Films that contain nitrogen: minimum direct gap, ionisation energy and electron affinity

For 11 films that contain nitrogen, I ran LDA calculations in CP2K 2026.2 and collected the minimum direct gap, ionisation energy and electron affinity in the table below. Before these calculations, the structures had been relaxed with PBE.

\begin{tabular}{lrrrrr}
\hline
crystal & crystal structure & film & minimum direct gap (eV) & ionisation energy (eV) & electron affinity (eV) \\
\hline
Y2Sc2InN5(110) & I4/mmm & 4.8 Å & 0.96 & 3.8 & 2.8 \\
Sc4InN5(001) & I4/m & 6.8 Å & 1.13 & 4.4 & 3.2 \\
ScGaN2(11-20) & P3m1 & 5.1 Å & 1.51 & 4.7 & 3.3 \\
Sc3Al2N5(010) & Immm & 8.9 Å & 0.62 & 4.3 & 3.7 \\
Sc2InN3(10-10) & P-3m1 & 11.2 Å & 0.43 & 4.1 & 3.8 \\
AlGaIn3As3N2(010) & Cm & 3.9 Å & 1.96 & 5.5 & 3.8 \\
GaAlN2(100) & Pmn2\_1 & 6.3 Å & 2.19 & 6.1 & 4.0 \\
Al2GaInN4(11-20) & P3m1 & 8.1 Å & 1.25 & 5.8 & 4.5 \\
BN(110) & zinc blende & 12.8 Å & 2.87 & 7.1 & 4.7 \\
Si3N4(0001) & P6\_3/m & 4.4 Å & 1.42 & 6.3 & 4.9 \\
CdGeN2(11-20) & R3m & 8.4 Å & 0.34 & 5.5 & 5.3 \\
\hline
\end{tabular}

There is a tendency for the minimum direct gap to be larger where the ionisation energy is higher. An exception to this is CdGeN2(11-20) compared with Y2Sc2InN5(110). Its ionisation energy is higher (5.5 eV against 3.8 eV), and still its minimum direct gap (0.34 eV) is smaller than that of Y2Sc2InN5(110) (0.96 eV).

Al2GaInN4(11-20) and ScGaN2(11-20) are another exception: Al2GaInN4(11-20) has the higher ionisation energy (5.8 eV against 4.7 eV), yet its minimum direct gap is smaller, at 1.25 eV compared with 1.51 eV for ScGaN2(11-20). The minimum direct gap ranges from 0.34 eV for CdGeN2(11-20) up to 2.87 eV for BN(110).